### Minimum direct gaps of crystals that contain chlorine

Below are the minimum direct gaps of 10 crystals that contain chlorine. The values are results of rSCAN calculations carried out with GPAW. Before the calculations, the structures were relaxed using PBEsol. The mean atomic mass given in the table is obtained from the formula, not from the calculations.

```
crystal       structure  minimum direct gap (eV)  mean atomic mass (u)
Cs2Pb2Br3Cl3      P-4m2                      2.0                 102.6
Cs4HfGeCl12        R-3m                      3.0                  67.1
Cs5Br2Cl3          Cmmm                      5.4                  93.1
Rb2CdPbCl6       P4/mmm                      2.8                  70.3
CuCl           wurtzite                      1.0                  49.5
Li4PCl             R-3m                      1.1                  15.7
NaAgCl2            R-3m                      3.2                  50.4
Cs2Pb2Br3Cl3       Pmmm                      1.9                 102.6
LiCl          rock salt                      7.4                  21.2
BaCl2              Pnma                      5.5                  69.4
```

Of all crystals in the table, LiCl has the largest minimum direct gap, at 7.4 eV. CuCl has the smallest, at 1.0 eV. The values show no clear connection between mean atomic mass and minimum direct gap. The mean atomic mass of Rb2CdPbCl6 is 70.3 u and that of BaCl2 is 69.4 u, almost equal. Their minimum direct gaps differ clearly, 2.8 eV against 5.5 eV.

It should be kept in mind that these calculations do not establish whether each crystal can be made, and some are known only on paper.